The table below lists the elastic constant C12, elastic constant C11, volume per atom and elastic constant C13 of 8 crystals of space group P4_2/mmc, calculated with PET-OMAD-S in UPET 0.3.1.

\begin{tabular}{lrrrr}
\hline
crystal & C12 (GPa) & C11 (GPa) & volume per atom (Å³) & C13 (GPa) \\
\hline
PdO & 98.90 & 212.49 & 12.311 & 163.2 \\
AlWMo2 & 121.04 & 464.26 & 14.989 & 116.8 \\
Ti2AlW & 99.65 & 252.47 & 15.594 & 83.2 \\
PtS & 66.99 & 183.22 & 18.294 & 129.3 \\
PdS & 53.98 & 137.07 & 18.347 & 112.7 \\
AgGeAs & 42.78 & 137.87 & 21.971 & 38.7 \\
AgSnAs & 32.53 & 117.46 & 25.291 & 36.5 \\
SrAgAs & 11.51 & 116.97 & 30.784 & 18.9 \\
\hline
\end{tabular}

There is a general tendency for the elastic constant C13 to be lower when the volume per atom is larger. Compared with AlWMo2, PtS has a larger volume per atom (18.294 Å³ versus 14.989 Å³) but a higher elastic constant C13 (129.3 GPa versus 116.8 GPa), contrary to the general pattern. At 163.2 GPa, PdO has the highest elastic constant C13 in the table, and SrAgAs, at 18.9 GPa, has the lowest. Separating the 3 crystals that contain arsenic from the rest gives mean elastic constant C13 values of 31.4 GPa and 121.0 GPa respectively.